## Distance to the site's neighbours, substitution energy and change in volume per atom across a set of point defects in crystals that contain copper

The table gives calculated values of the distance to the site's neighbours, substitution energy and change in volume per atom for 8 point defects in crystals that contain copper. The calculations were done in VASP with PBE.

\begin{tabular}{lrrrrr}
\hline
crystal & crystal structure & defect & mean distance to neighbours (Å) & substitution energy (eV) & change in volume (\%) \\
\hline
Cu2ZnSnS4 & I-4 & Nb-doped, cell of 32 atoms & 2.366 & -0.641 & -0.780 \\
CuAgS & Cmcm & Ni-doped, cell of 24 atoms & 2.215 & 0.159 & -0.667 \\
Cu4SbAs & P4mm & Ge-doped, cell of 24 atoms & 2.673 & 0.096 & -0.240 \\
CuSbS2 & Pnma & Sn-doped, cell of 32 atoms & 2.674 & -0.179 & 0.253 \\
AlNiCuAg & F-43m & Ge-doped, cell of 32 atoms & 2.588 & 0.908 & 0.388 \\
Be2Cu & cubic Laves & Zn-doped, cell of 24 atoms & 2.547 & 0.255 & 1.079 \\
AlCuRu & half-Heusler & Sn-doped, cell of 24 atoms & 2.533 & 0.594 & 1.797 \\
NaTiCu3Se4 & P-43m & K-doped, cell of 36 atoms & 2.908 & 0.318 & 2.419 \\
\hline
\end{tabular}

Among these crystals, the substitution energy is highest for Ge-doped AlNiCuAg (0.908 eV) and lowest for Nb-doped Cu2ZnSnS4 (-0.641 eV). On the whole, the change in volume per atom tends to be larger where the substitution energy is higher. Ni-doped CuAgS and Sn-doped CuSbS2 go against this tendency. Ni-doped CuAgS has the higher substitution energy of the two (0.159 eV against -0.179 eV), but its change in volume per atom (-0.667 %) is smaller than that of Sn-doped CuSbS2 (0.253 %). Taking only the 3 crystals that contain sulfur, the mean substitution energy comes out as -0.220 eV, compared with 0.434 eV for the remaining ones.